Listed are 9 point defects in crystals that contain silicon with their maximum atomic spin moment, change in volume per atom, maximum gap near the Fermi level and distance to the site's neighbours, all calculated with r2SCAN as implemented in the unnamed plane-wave code.

| crystal | crystal structure | defect | max. spin moment of an atom (μB) | change in volume (%) | max. gap near the Fermi level (eV) | mean distance to neighbours (Å) |
|---|---|---|---|---|---|---|
| MgSiN2 | Pna2_1 | B-doped, cell of 32 atoms | 0.3 | -1.9 | 4.340 | 1.6106 |
| CdAg2SiS4 | Pmn2_1 | As-doped, cell of 32 atoms | 0.3 | 0.6 | 0.590 | 2.3135 |
| BaSi2 | Pnma | 6.25% Cl | 0.1 | 0.7 | 0.334 | 3.1539 |
| Al2SiGeO7 | Cm | Sb-doped, cell of 44 atoms | 0.2 | 1.5 | 1.811 | 1.9342 |
| Cu2SiS3 | Cmc2_1 | Cl-doped, cell of 36 atoms | 0.2 | 1.8 | 0.575 | 2.6249 |
| SiO2 | C2 | Al-doped, cell of 24 atoms | 0.2 | 2.5 | 6.199 | 1.7414 |
| Si2GeO6 | C2 | 25% Ga | 0.2 | 3.1 | 4.806 | 1.8240 |
| La2Si2O7 | P2_1/m | 25% Bi | 0.3 | 3.5 | 2.651 | 2.0942 |
| ZnSiO3 | Imm2 | P-doped, cell of 50 atoms | 0.3 | 3.8 | 1.065 | 2.2143 |

The distance to the site's neighbours tends to run against the maximum gap near the Fermi level: a larger maximum gap near the Fermi level usually comes with a smaller distance to the site's neighbours. Al-doped SiO2 and B-doped MgSiN2 go against this tendency: Al-doped SiO2 has the larger maximum gap near the Fermi level (6.199 eV against 4.340 eV), yet its distance to the site's neighbours is larger (1.7414 Å against 1.6106 Å). Averaged over the 5 crystals that contain oxygen, the maximum gap near the Fermi level is 3.306 eV, compared with 1.460 eV for the rest.